We calculated band gaps for 12 crystals that contain oxygen with PBE, using SIESTA, and put the results in the table below. For the structures, we started from ones relaxed with PBEsol. The mean atomic mass is fixed by the formula alone and isn't an output of the calculations.

| crystal | structure | mean atomic mass (u) | band gap (eV) |
|---|---|---|---|
| WO3 | P4/ncc | 58.0 | 0.892 |
| HfWO5 | Pmn2_1 | 63.2 | 0.791 |
| YNbO4 | P2_1/c | 41.0 | 2.148 |
| TaNb3O8 | Cmmm | 49.0 | 0.000 |
| Sr2ZrSnO6 | Amm2 | 48.1 | 3.584 |
| KLaZr2O6 | P4/mmm | 45.6 | 2.995 |
| La2Zr2O7 | Fd-3m | 52.0 | 4.009 |
| ZrHf2O6 | P-3m1 | 60.5 | 3.541 |
| BaSrZn2S2O2 | Amm2 | 56.5 | 2.373 |
| ZrSiGe2O6 | P4/mmm | 36.1 | 1.029 |
| Sr3NbGaO7 | I4mm | 44.8 | 0.469 |
| SrNiO2 | Pnma | 44.6 | 0.000 |

Between mean atomic mass and band gap there's no clear relation in this table. KLaZr2O6 and Sr3NbGaO7 have nearly the same mean atomic mass, 45.6 u and 44.8 u, but their band gap differs clearly: 2.995 eV against 0.469 eV.